Record of volume per atom, density and formation energy for crystals that contain zirconium

This entry records the volume per atom, density and formation energy of 11 crystals that contain zirconium. The values came from r2SCAN calculations run in the unnamed plane-wave code. The mean atomic mass was added from the formula and did not come from the calculations.

```
crystal       structure  volume per atom (Å³)  density (g/cm³)  formation energy (eV/atom)  mean atomic mass (u)
ZrHfO4           I4_1/a                11.195            8.250                     -3.7370                 55.62
Ba3ZrTi2O9        P-3m1                13.402            6.137                     -3.4691                 49.53
ZrNiO3              R-3                11.352            5.790                     -2.5848                 39.58
Zr2HfTaNb2N6       P3m1                11.273            9.964                     -1.5074                 67.65
Zr5Se4             I4/m                22.234            6.406                     -1.2890                 85.78
Zr4O              Pm-3m                18.836            6.716                     -1.2000                 76.18
ZrNb3B8          P6/mmm                 9.476            6.665                     -0.8302                 38.04
ZrHfTi2Si3Ge         Pm                16.378            6.620                     -0.7984                 65.29
Zr3HfIn6Au6       I-42m                19.998           12.055                     -0.3850                145.18
ZrTaC2              P-6                13.513            9.099                     -0.1497                 74.05
LiZrNbAu           Pmm2                17.778            9.061                     -0.0252                 97.01
```

Of the crystals in the table, Zr5Se4 had the largest volume per atom (22.234 Å³) and ZrNb3B8 the smallest volume per atom (9.476 Å³). Crystals with a higher mean atomic mass mostly had a larger volume per atom as well. Against this tendency, the volume per atom of ZrHfO4 (11.195 Å³) was smaller than that of ZrNiO3 (11.352 Å³), even though ZrHfO4 had the higher mean atomic mass (55.62 u against 39.58 u).